Here you find calculated minimum direct gaps for 7 crystals that contain lead. The method is LDA, and the program is GPAW. Structure relaxation was a separate step. It used another method, PBE. Note the difference: the mean atomic mass is not computed. It is fixed by the formula. Some of these crystals are known only on paper. These calculations do not tell us which ones can be made.

```
crystal,mean atomic mass (u),minimum direct gap (eV)
GePb2O6 (C2),64.8,0.27
Pb2TeS (Pm),143.5,0.52
ZrHf2Pb3O9 (Pm),80.9,2.72
Cs2BaPbBr6 (P4/mmm),109.0,2.22
HfSnPb2O6 (Pmm2),80.8,2.11
Pb6TeSe4S (P-6m2),143.2,0.75
Zr3Hf2Pb5O15 (R3m),76.3,2.94
```

GePb2O6 has the smallest minimum direct gap of all entries. Zr3Hf2Pb5O15 has the largest minimum direct gap. We find no clear link between mean atomic mass and minimum direct gap in this data.